### Point defects in crystals that contain molybdenum: outward shift of the neighbours, maximum shift of a host atom and defect formation energy

This table holds calculated values of the outward shift of the neighbours, maximum shift of a host atom and defect formation energy for 8 point defects in crystals that contain molybdenum. All calculations used SevenNet-l3i5+D3(BJ) and were run in SevenNet 0.13.0.

```
crystal     crystal structure                                                                               defect  mean outward shift of neighbours (Å)  max. shift of a host atom (Å)  defect formation energy (eV)
W2Mo2Se7S                P3m1                                     S-on-Se antisite (site 2 of 7), cell of 36 atoms                                 -0.03                          0.040                         -0.46
MoS2                      R3m  S vacancy (site 1 of 2), +1.5% biaxial strain in the (0001) plane, cell of 35 atoms                                  0.06                          0.071                          1.58
W2MoSi6                  C222                                                          W vacancy, cell of 35 atoms                                 -0.03                          0.077                          2.65
Mo2SeS3                  P3m1                                            S vacancy (site 2 of 3), cell of 23 atoms                                  0.08                          0.076                          3.13
W2Mo2Se5S3               P3m1                                            S vacancy (site 3 of 3), cell of 35 atoms                                  0.04                          0.092                          3.20
WMo3S8                   Pmm2                                            S vacancy (site 1 of 4), cell of 23 atoms                                  0.05                          0.058                          3.23
W3MoSe5S3                P3m1                                            S vacancy (site 3 of 3), cell of 35 atoms                                  0.04                          0.147                          3.38
MoSeS                   P-6m2                                                          S vacancy, cell of 23 atoms                                  0.09                          0.086                          3.19
```

No clear tendency links the outward shift of the neighbours to the defect formation energy in this table.